### Films with (010) faces and their density of states near the Fermi level and work function

The table contains 10 films with (010) faces. For each crystal it shows the density of states near the Fermi level and work function, calculated with vdW-DF-C09 in SIESTA. The crystal structures were relaxed beforehand with a different method, PBE.

\begin{tabular}{lrrrr}
\hline
crystal & crystal structure & film & DOS within 0.2 eV of the Fermi level (states/eV per atom) & work function (eV) \\
\hline
HfVSi4(010) & Amm2 & 3.6 Å & 1.25 & 4.4 \\
HgPd2Pt(010) & C2/m & 5.8 Å & 1.24 & 4.6 \\
CoReP(010) & Pnma & 5.7 Å & 1.15 & 5.1 \\
FeHSe2(010) & Pnnm & 5.9 Å & 0.93 & 4.9 \\
Zr2HfTiN2(010) & Amm2 & 11.5 Å & 0.80 & 2.8 \\
Al2CoCu(010) & Pmc2\_1 & 10.2 Å & 0.59 & 4.3 \\
TiSiGe(010) & Imm2 & 7.0 Å & 0.58 & 4.2 \\
TiTaO4(010) & Cmmm & 10.2 Å & 0.44 & 4.3 \\
ZrGa2(010) & Cmmm & 19.5 Å & 0.37 & 3.8 \\
CuAsS(010) & Pnma & 7.7 Å & 0.32 & 5.2 \\
\hline
\end{tabular}

Knowing the work function of a crystal in this table does not tell us much about its density of states near the Fermi level.